For 8 crystals that contain gallium, the table gives Young's modulus and Debye temperature. The values come from PET-MAD-S 1.6 calculations run in UPET 0.3.1.

```
crystal              Young's modulus (GPa)  elastic Debye temperature (K)
GaIn2BiSb2 (Cm)                         56                            195
AlGa2InSb4 (P3m1)                       66                            237
GaIn3Sb2P2 (Cmm2)                       68                            245
GaP (R-3m)                             125                            424
Zr10AlGaPb6 (P-31m)                    145                            295
YGa3N4 (P-43m)                         171                            480
Y2ScGaN4 (P2/m)                        244                            584
Sc4GaInN6 (C2/m)                       319                            712
```

On the whole, Young's modulus follows Debye temperature: where the Debye temperature is higher, the Young's modulus tends to be higher. The trend does not hold for GaP and Zr10AlGaPb6. Although the Debye temperature of GaP is higher (424 K versus 295 K), its Young's modulus is lower (125 GPa versus 145 GPa).

Not every crystal listed is known to be makeable. Calculations of this kind cannot decide that, and some exist only on paper.